### Table of mean nearest-neighbour distance and density for crystals of space group P6_3/mcm

The table lists the mean nearest-neighbour distance and density of 16 crystals of space group P6_3/mcm, calculated with PET-OMAD-S in UPET. Unlike the other columns, the mean atomic mass follows directly from each formula.

```
crystal,mean atomic mass (u),mean nearest-neighbour distance (Å),density (g/cm³)
Ti5Ge3,57,2.5675,6.06
Nb5N6,50,2.1400,7.59
Sr5Bi3,133,3.3558,5.94
Ca5Bi3,103,3.1754,5.47
Ti3Nb2Al3,51,2.6673,5.01
Ta5N6,90,2.1359,13.74
Ba5Bi3,164,3.5313,6.29
Zr5CuSn3,97,2.8111,7.88
Sr6GaAs5,81,2.8283,4.03
La5Bi3,165,3.3005,8.27
Y5Pb3,133,3.1115,7.79
Hf5Ga3,138,2.7443,11.97
Ti3V2Si3,41,2.5136,4.88
Ca5As3H,47,2.8088,3.56
Hf3Nb2Al3,100,2.7638,9.02
La5Sb3,132,3.2557,6.92
```

A higher mean atomic mass is, as a rule, accompanied by a larger mean nearest-neighbour distance. Ta5N6 and Ca5As3H go against this tendency. The mean atomic mass of Ta5N6 is higher (90 u against 47 u), yet its mean nearest-neighbour distance is smaller: 2.1359 Å against 2.8088 Å.